**C-axis Drude plasma energy and bulk modulus of crystals of space group I4/mmm**

This table holds c-axis Drude plasma energy and bulk modulus for 14 crystals of space group I4/mmm. The values come from PBEsol calculations in VASP 6.6.1.

| crystal | c-axis Drude plasma energy (eV) | bulk modulus (GPa) |
|---|---|---|
| AgSn3 | 7.808 | 63.3 |
| Hf2Pd | 4.681 | 150.0 |
| ZrNi2Si2 | 6.351 | 184.9 |
| SrPd2As2 | 5.702 | 92.2 |
| Ba | 3.034 | 9.3 |
| HfNb2N3 | 4.216 | 301.6 |
| Al4Cu | 8.360 | 96.7 |
| Al4Ag | 7.409 | 91.9 |
| Ti3C2N | 5.322 | 278.9 |
| InNi3 | 5.052 | 178.7 |
| LaIr2Si2 | 5.129 | 165.7 |
| Al3W2 | 4.025 | 163.3 |
| SrFe2P2 | 3.155 | 98.0 |
| BaRu2As2 | 2.641 | 86.7 |

Bulk modulus and c-axis Drude plasma energy show no clear relation in this table. The bulk modulus ranges from 9.3 GPa for Ba to 301.6 GPa for HfNb2N3.